# Table of volume per atom and density for crystals of space group R-3m

The table lists the volume per atom and density of 10 crystals of space group R-3m, calculated with PBE in VASP. The mean atomic mass column was determined from the composition alone and did not depend on the calculations.

```
crystal  mean atomic mass (u)  volume per atom (Å³)  density (g/cm³)
SiC3                     16.0                 11.37              2.3
Na                       23.0                 37.98              1.0
Be2As                    31.0                 13.27              3.9
Zn2BeO3                  31.3                 10.00              5.2
Rb2ClF                   56.3                 30.00              3.1
MgGe2                    56.5                 21.46              4.4
Na3Te2                   64.8                 31.30              3.4
Al2Pt                    83.0                 17.49              7.9
BePt                    102.0                 12.29             13.8
Sn3Te2O                 104.6                 25.38              6.8
```

- In most cases, a higher mean atomic mass was accompanied by a higher density.
- Compared with Zn2BeO3, Na3Te2 had a higher mean atomic mass (64.8 u against 31.3 u) but a lower density (3.4 g/cm³ against 5.2 g/cm³), contrary to the trend.
- Na3Te2 has heavier atoms than Zn2BeO3 but is still less dense. The reason is that its atoms take up more room, at 31.30 Å³ per atom compared with 10.00 Å³.
- A further exception was found for Rb2ClF and Be2As. Although the mean atomic mass of Rb2ClF was higher (56.3 u vs. 31.0 u), its density of 3.1 g/cm³ was lower than the 3.9 g/cm³ of Be2As.
- The lower density of Rb2ClF compared with Be2As, despite its heavier atoms, is explained by the volume per atom: 30.00 Å³ for Rb2ClF against 13.27 Å³ for Be2As.
- The mean density was 7.6 g/cm³ among the 3 crystals that contain beryllium and 4.1 g/cm³ among those that did not.
- Among these crystals, the density reached its maximum of 13.8 g/cm³ for BePt and its minimum of 1.0 g/cm³ for Na.

With PBE, volumes usually come out slightly above measured values, and densities correspondingly slightly below.